Density of states near the Fermi level, density and volume per atom of crystals of space group R-3m

For 12 crystals of space group R-3m, the density of states near the Fermi level, density and volume per atom given here were computed at the r2SCAN level using VASP 6.6.1. Unlike the other columns, the mean atomic mass is obtained from the formula rather than from the calculations.

| crystal | DOS within 0.2 eV of the Fermi level (states/eV per atom) | mean atomic mass (u) | density (g/cm³) | volume per atom (Å³) |
|---|---|---|---|---|
| Ti4C3O | 0.39 | 30.44 | 5.0 | 10.154 |
| TiNbN2 | 0.41 | 42.20 | 6.9 | 10.125 |
| SrLi2Ga | 0.51 | 42.81 | 2.9 | 24.351 |
| Ni3Cu3Si2 | 0.38 | 52.86 | 8.0 | 11.002 |
| HfNbO4 | 0.98 | 55.90 | 8.9 | 10.462 |
| TiAl3Co3W | 0.66 | 61.18 | 7.6 | 13.447 |
| Al3Ir | 0.37 | 68.29 | 7.5 | 15.057 |
| NiRuGe4 | 0.44 | 75.05 | 7.8 | 16.042 |
| MgTe2 | 0.13 | 93.17 | 4.7 | 32.939 |
| Sb2Se3 | 0.19 | 96.09 | 6.3 | 25.469 |
| GaHgSe2 | 0.20 | 107.06 | 8.1 | 21.890 |
| GaIn4Sb4As | 0.58 | 109.10 | 6.9 | 26.241 |

The mean atomic masses and volumes per atom broadly follow each other: where the mean atomic mass is higher, the volume per atom is mostly larger too. TiAl3Co3W and SrLi2Ga run counter to this tendency. TiAl3Co3W has the higher mean atomic mass of the two, 61.18 u against 42.81 u, but a smaller volume per atom, 13.447 Å³ against 24.351 Å³. Splitting the table by whether the crystals contain titanium gives mean volumes per atom of 11.242 Å³ for those 3 and 20.384 Å³ for the rest.